Calculated density and volume per atom, crystals of space group Amm2

Below: density and volume per atom for 9 crystals of space group Amm2, as calculated with PET-OMat-S in UPET.

| crystal | density (g/cm³) | volume per atom (Å³) |
|---|---|---|
| KScSn2O6 | 5.01 | 13.833 |
| Cd4Cu7Ag | 8.98 | 15.444 |
| Nb3Zn4W3 | 11.42 | 15.876 |
| TiNbAl4 | 4.21 | 16.338 |
| Na4Au2SbAs | 5.67 | 24.966 |
| Ba3Mg2Hf3As10 | 6.43 | 25.051 |
| Ba3Mg2Hf3Sb10 | 7.25 | 28.158 |
| Cd3PbS4 | 4.90 | 28.495 |
| Ba3Mg2Hf3Bi10 | 9.20 | 30.929 |

No clear relation between the density and the volume per atom was seen in this table. Relation used: density equals mean atomic mass (u) over volume per atom (Å³), times 1.6605 for g/cm³. Nb3Zn4W3 came out with the highest density (11.42 g/cm³), while TiNbAl4 had the lowest density (4.21 g/cm³). Series: Ba3Mg2Hf3As10 6.43 g/cm³, Ba3Mg2Hf3Sb10 7.25 g/cm³, Ba3Mg2Hf3Bi10 9.20 g/cm³. Down the group, the density rose at each step.

These calculations did not show whether all of these crystals can be made. Some of them exist only on paper.